### Electron affinity, ionisation energy and minimum direct gap for a set of films with (010) faces that contain sulfur

Below are the calculated electron affinity, ionisation energy and minimum direct gap of 10 films with (010) faces that contain sulfur. All values were obtained with HSE06@PBE in GPAW. The crystal structures had been relaxed beforehand with PBEsol.

| crystal | crystal structure | film | electron affinity (eV) | ionisation energy (eV) | minimum direct gap (eV) |
|---|---|---|---|---|---|
| Cd3Se2S(010) | Imm2 | 12.7 Å | 4.3 | 6.349 | 2.1 |
| Cd3TeSeS(010) | Cm | 8.7 Å | 3.9 | 6.156 | 2.3 |
| GeSnS2(010) | Cm | 3.9 Å | 3.6 | 5.343 | 2.0 |
| Cs2RbKS6(010) | Cm | 7.6 Å | 2.3 | 5.034 | 2.8 |
| BaSrSn2S4(010) | – | 12 Å, Sr at the surface | 2.0 | 4.416 | 2.4 |
| Na2Zn2S3(010) | P2_1/c | 7.1 Å | 2.1 | 5.627 | 3.5 |
| BiSI(010) | Pnma | 4.2 Å | 3.9 | 6.905 | 3.0 |
| Li2LuBiS4(010) | C2/m | 9.6 Å | 3.6 | 5.445 | 2.1 |
| AlGaS3(010) | C2/m | 3.6 Å | 3.8 | 6.368 | 2.6 |
| Ge5Te3S2(010) | Cm | 4.0 Å | 3.3 | 5.316 | 2.0 |

The electron affinity ranges from 2.0 eV for BaSrSn2S4(010) to 4.3 eV for Cd3Se2S(010). As a rule, though with exceptions, the crystals with a larger electron affinity also have a higher ionisation energy. GeSnS2(010) and Na2Zn2S3(010) run against this tendency: GeSnS2(010) has the larger electron affinity (3.6 eV against 2.1 eV), yet its ionisation energy is lower (5.343 eV against 5.627 eV).